For 18 point defects in crystals that contain gold, I ran PET-OMAD-S calculations in UPET 0.3.1 and collected the outward shift of the neighbours, defect formation energy and maximum shift of a host atom in the table below.

```
crystal,crystal structure,defect,mean outward shift of neighbours (Å),defect formation energy (eV),max. shift of a host atom (Å)
Al2InAuP4,Pmm2,"P vacancy (next to 2 Al and 2 Au), cell of 31 atoms",0.60,1.230,0.74
CaAu2Ge2,I4/mmm,"Ca-on-Au antisite, cell of 25 atoms",0.23,-0.280,0.25
LiAuAsCl,Pmmn,"Au-on-Cl antisite, cell of 32 atoms",0.14,3.026,0.68
Li2GaAu,F-43m,"Li-on-Ga antisite, cell of 32 atoms",0.03,0.642,0.06
Zr3Au,Pm-3n,"Au vacancy, cell of 31 atoms",0.02,2.382,0.02
AuPt,R-3m,"Au-on-Pt antisite, cell of 32 atoms",0.01,0.150,0.03
AlGaAu,I-4m2,"Au-on-Ga antisite, +4.5% biaxial strain in the (001) plane, cell of 24 atoms",0.00,0.225,0.11
TiAu,P4/nmm,"Ti-on-Au antisite, cell of 32 atoms",-0.01,2.060,0.08
RbIn2Au4,I4/mcm,"Au-on-In antisite, cell of 28 atoms",-0.01,0.660,0.06
AuPd3,Cu3Au type,"Pd vacancy, cell of 31 atoms",-0.04,1.292,0.05
LaCuAuGe2,I-4m2,"Cu vacancy, cell of 24 atoms",-0.04,0.370,0.04
Ag2Au7,P-31m,"Ag vacancy, cell of 26 atoms",-0.04,0.598,0.05
AgAu7,Fm-3m,"Ag vacancy, cell of 31 atoms",-0.04,0.652,0.04
AlAuSb4O12,P2/m,"Al-on-Sb antisite (site 1 of 2), cell of 36 atoms",-0.04,-3.985,0.48
InAuPd3Sn,P3m1,"In vacancy, cell of 35 atoms",-0.04,1.744,0.49
Al5AuW2,P4/mmm,"Au vacancy, cell of 31 atoms",-0.07,1.153,0.13
Na4MgAu,I422,"Au-on-Na antisite, cell of 24 atoms",-0.09,-0.441,1.01
InAgAu3,P3m1,"Au vacancy (next to 2 Ag, 6 Au and 3 In), cell of 29 atoms",-0.15,0.783,0.39
```

I could not find a consistent link between the outward shift of the neighbours and the defect formation energy in these data.

These are neutral defects, and the energies assume exchange of atoms with the pure elements.